Calculated band gap and ionisation energy for films that contain niobium

In this exercise we look at 8 films that contain niobium. Their band gap and ionisation energy were calculated with PBEsol, using CP2K 2026.2, and are listed in the table.

```
crystal          crystal structure    film  band gap (eV)  ionisation energy (eV)
NbPO5(100)                  P4/nmm  12.9 Å            2.3                   7.821
LiNbO3(11-20)                  R3c  10.3 Å            3.1                   7.078
NbInO4(001)                   P2/c   5.1 Å            2.6                   6.974
LaNbO4(001)                 I4_1/a   8.6 Å            3.9                   6.884
NbNO(110)                   I4_1md   9.7 Å            1.7                   6.531
Nb2O5(100)                    C2/m  19.3 Å            1.2                   5.872
NbCoO4(110)                   C2/m   7.2 Å            0.2                   5.828
Cs2NbCuSe4(100)               Fddd   5.7 Å            0.2                   3.826
```

At the top of the range of ionisation energy is NbPO5(100) with 7.821 eV. At the bottom is Cs2NbCuSe4(100) with 3.826 eV. On the whole, the band gap is larger where the ionisation energy is higher. Compare NbPO5(100) with LaNbO4(001). The ionisation energy of NbPO5(100) is higher (7.821 eV against 6.884 eV), while its band gap is smaller (2.3 eV against 3.9 eV).